**Calculated minimum direct gap, density and mean nearest-neighbour distance for crystals of two elements**

We used SIESTA with AM05 to calculate the minimum direct gap, density and mean nearest-neighbour distance of 9 crystals of two elements. The table shows what came out.

| crystal | structure | minimum direct gap (eV) | density (g/cm³) | mean nearest-neighbour distance (Å) |
|---|---|---|---|---|
| AlP | wurtzite | 2.333 | 2.32 | 2.378 |
| SiO2 | P6_222 | 5.871 | 2.41 | 1.622 |
| SiO2 | P3_221 | 6.033 | 2.70 | 1.631 |
| CaF2 | fluorite | 7.644 | 3.21 | 2.358 |
| SiGe | P-3m1 | 0.672 | 3.87 | 2.393 |
| TiO2 | P4_2/nmc | 2.461 | 4.54 | 1.891 |
| AgBr | rock salt | 2.800 | 6.63 | 2.865 |
| Ta2O5 | Cmmm | 2.698 | 7.62 | 1.933 |
| HfO2 | Pca2_1 | 4.514 | 10.62 | 2.054 |

Looking at the density, the two ends are HfO2 (10.62 g/cm³) and AlP (2.32 g/cm³). For these crystals, the mean nearest-neighbour distance does not follow the density in any obvious way. On average, the density is 2.99 g/cm³ for the 3 crystals that contain silicon and 5.82 g/cm³ for the rest.